## Computed ionisation energy and band gap of films that contain aluminium

Below are the ionisation energy and band gap of 14 films that contain aluminium. All values come from LDA calculations run in Quantum ESPRESSO. The geometries come from an earlier relaxation with PBE.

\begin{tabular}{lrrrr}
\hline
crystal & crystal structure & film & ionisation energy (eV) & band gap (eV) \\
\hline
TaAlO4(110) & C2/m & 10.9 Å & 7.33 & 3.7 \\
AlAs(10-10) & wurtzite & 14.0 Å & 5.51 & 1.4 \\
AlGaInAs3(11-20) & P3m1 & 10.4 Å & 5.23 & 0.8 \\
Al2O3(0001) & R-3c & 4.4 Å & 5.93 & 3.3 \\
Al5SbAs3P(11-20) & R3m & 8.2 Å & 5.37 & 0.9 \\
InAlSb2(11-20) & R3m & 11.4 Å & 4.92 & 0.6 \\
Al2CO(010) & Ima2 & 7.8 Å & 4.46 & 0.5 \\
AlInSbAs(11-20) & R3m & 8.8 Å & 5.13 & 0.8 \\
Al3PN2(110) & Cmc2\_1 & 5.0 Å & 6.05 & 1.9 \\
Al2BN3(100) & Cmc2\_1 & 8.9 Å & 5.23 & 2.8 \\
AlInAsP(11-20) & P3m1 & 10.3 Å & 5.35 & 1.1 \\
Al4SbAsP2(11-20) & R3m & 10.1 Å & 5.20 & 0.4 \\
AlB2P3(110) & Cmc2\_1 & 15.5 Å & 5.21 & 0.9 \\
MgAl2N2(11-20) & R-3m & 9.1 Å & 4.26 & 0.8 \\
\hline
\end{tabular}

The highest ionisation energy in the table belongs to TaAlO4(110) (7.33 eV), and the lowest to MgAl2N2(11-20) (4.26 eV). On the whole, the ionisation energy goes up with the band gap: where the band gap is larger, the ionisation energy is mostly higher too. The trend does not hold for MgAl2N2(11-20) and Al4SbAsP2(11-20). The band gap is 0.8 eV for MgAl2N2(11-20) and 0.4 eV for Al4SbAsP2(11-20), while the ionisation energy is 4.26 eV for MgAl2N2(11-20), which is lower than the 5.20 eV of Al4SbAsP2(11-20). Al2BN3(100) is another exception: its band gap is larger than that of Al5SbAs3P(11-20) (2.8 eV against 0.9 eV), yet its ionisation energy is lower (5.23 eV against 5.37 eV). The 3 crystals that contain oxygen have a mean ionisation energy of 5.91 eV, compared with 5.22 eV for the others.